### Calculated mean nearest-neighbour distance and density for crystals of three elements

Here you will find calculated values of the mean nearest-neighbour distance and density for 17 crystals of three elements. The calculations were done with CHGNet 0.3.0 in the chgnet package. The mean atomic mass in the table is not a result of the calculations. It follows directly from the chemical formula.

```
crystal            mean nearest-neighbour distance (Å)  mean atomic mass (u)  density (g/cm³)
Ta4CN3 (R-3m)                                    2.187                 97.23           14.681
MgHgSe2 (P-4m2)                                  2.637                 95.71            5.486
Pd4SiGe3 (P2_1/m)                                2.530                 83.96            8.595
Be2PtRu (P4/mmm)                                 2.417                 78.54           11.728
ZrHfN2 (R-3m)                                    2.270                 74.43           10.343
In4AsN3 (P-43m)                                  2.277                 72.03            6.299
TiPbN2 (P4/nmm)                                  2.054                 70.77            7.965
TaNb5N6 (P-62m)                                  2.205                 60.79            9.297
Zr3HfS8 (P1)                                     2.590                 59.05            4.753
MnFe6Co (Pmm2)                                   2.410                 56.12            8.934
Ni4Si3Ge (P2_1)                                  2.306                 48.96            6.480
CsAlO2 (Fd-3m)                                   2.183                 47.97            4.615
LiTaO3 (P4/mbm)                                  2.072                 47.18            6.700
TaAlO4 (C2/m)                                    1.882                 45.32            6.212
FeCoB2 (Pmn2_1)                                  1.962                 34.10            7.192
V4AlC3 (P6_3/mmc)                                2.103                 33.35            5.224
Mg3TeO6 (R-3)                                    1.976                 29.65            4.317
```

- In most cases, a crystal whose mean atomic mass is higher also has a mean nearest-neighbour distance that is larger, although there are exceptions.
- Not every pair follows the trend. Ta4CN3, whose mean atomic mass is higher than that of Zr3HfS8 (97.23 u versus 59.05 u), has a mean nearest-neighbour distance of 2.187 Å, which is smaller than the 2.590 Å found for Zr3HfS8.
- The mean atomic mass hardly separates Ta4CN3 (97.23 u) from MgHgSe2 (95.71 u), whereas the mean nearest-neighbour distance does: 2.187 Å for Ta4CN3 and 2.637 Å for MgHgSe2.
- The largest mean nearest-neighbour distance in the table belongs to MgHgSe2, at 2.637 Å. The smallest belongs to TaAlO4, at 1.882 Å.